Using CP2K with PBE, we computed the volume per atom and formation energy of 7 crystals of space group C2/m that contain boron, and the table reports the results.

| crystal | volume per atom (Å³) | formation energy (eV/atom) |
|---|---|---|
| FeWB8 | 7.98 | −0.1006 |
| FeMoB8 | 7.97 | −0.1170 |
| Y2Re4Si2BC | 15.95 | −0.4701 |
| MnFeB8 | 7.33 | −0.1919 |
| FeCoW4B4 | 10.30 | −0.4349 |
| La4B2N5 | 15.22 | −1.3282 |
| Cr2WB3 | 9.11 | −0.4463 |

As a rule, though not without exceptions, the crystals with the higher formation energies show the smaller volumes per atom. An example that departs from the trend is FeWB8. Its formation energy of −0.1006 eV/atom lies above the −0.1919 eV/atom of MnFeB8, yet its volume per atom is larger: 7.98 Å³ against 7.33 Å³. The values of the volume per atom span a range between MnFeB8, at 7.33 Å³, and Y2Re4Si2BC, at 15.95 Å³.